### Calculated mean nearest-neighbour distance and density of crystals that contain iridium

The table below lists the mean nearest-neighbour distance and density of 9 crystals that contain iridium, as calculated with revPBE in SIESTA. Unlike the other columns, the mean atomic mass is obtained from the formula alone and was not calculated.

| crystal | mean nearest-neighbour distance (Å) | mean atomic mass (u) | density (g/cm³) |
|---|---|---|---|
| NiIrRuSi6 (Imm2) | 2.4003 | 57.8 | 6.42 |
| Al2Ni2CuIr (P-4m2) | 2.4757 | 71.2 | 7.56 |
| BaIr2P2 (I4/mmm) | 2.5960 | 116.7 | 9.45 |
| TaIrO4 (Cmmm) | 2.0202 | 72.9 | 10.39 |
| NiIr3Si4 (Pm) | 2.4076 | 93.5 | 10.90 |
| NiIrSi (P6_3/mmc) | 2.4251 | 93.0 | 12.35 |
| Ir4Si3Ge (Pm) | 2.4523 | 115.7 | 12.82 |
| ZrIr (CsCl type) | 2.8652 | 141.7 | 13.00 |
| PdIr (P4/mmm) | 2.7583 | 149.3 | 16.59 |

- If the crystals are compared pairwise, the one with the higher mean atomic mass mostly also has the larger mean nearest-neighbour distance.
- The trend does not hold for NiIr3Si4 and Al2Ni2CuIr: although NiIr3Si4 has the higher mean atomic mass of the two (93.5 u against 71.2 u), its mean nearest-neighbour distance of 2.4076 Å is smaller than the 2.4757 Å of Al2Ni2CuIr.
- At one end of the range lies ZrIr, whose mean nearest-neighbour distance of 2.8652 Å is the largest in the table. At the other end lies TaIrO4, with 2.0202 Å.